**Crystals that contain strontium: band gaps**

This table contains band gaps of 10 crystals that contain strontium. The values come from PBE+D3(BJ) calculations run in CP2K. Prior to these calculations, all structures had been relaxed with r2SCAN. Unlike the other columns, the mean atomic mass does not come from the calculations but from the formula.

<table>
<tr><th>crystal</th><th>structure</th><th>band gap (eV)</th><th>mean atomic mass (u)</th></tr>
<tr><td>Sr3AlAs3</td><td>Cmce</td><td>1.0</td><td>73.5</td></tr>
<tr><td>SrBiClO2</td><td>Cmcm</td><td>3.4</td><td>72.8</td></tr>
<tr><td>NaSrIn3P4</td><td>P-43m</td><td>0.3</td><td>64.3</td></tr>
<tr><td>Ba3SrH6Se12N2</td><td>P-6</td><td>0.2</td><td>61.7</td></tr>
<tr><td>Sr2MgPb2O7</td><td>P-42_1m</td><td>1.6</td><td>60.5</td></tr>
<tr><td>Sr2H3Se6N</td><td>P-62m</td><td>0.0</td><td>55.5</td></tr>
<tr><td>Sr2MgSn2O7</td><td>P-42_1m</td><td>2.5</td><td>45.7</td></tr>
<tr><td>Sr2MgGe2O7</td><td>P-42_1m</td><td>3.8</td><td>38.1</td></tr>
<tr><td>Sr2MgSi2O7</td><td>P-42_1m</td><td>4.6</td><td>30.6</td></tr>
<tr><td>SrB6</td><td>Pm-3m</td><td>0.0</td><td>21.8</td></tr>
</table>

No clear relation between mean atomic mass and band gap is seen in this table. Sr3AlAs3 and SrBiClO2 have nearly the same mean atomic mass (73.5 u and 72.8 u) but clearly different band gaps (1.0 eV and 3.4 eV).

Band gaps calculated with PBE+D3(BJ) are usually smaller than measured ones. The results do not address whether each crystal can be made. Not all of them have been made, and some exist only on paper.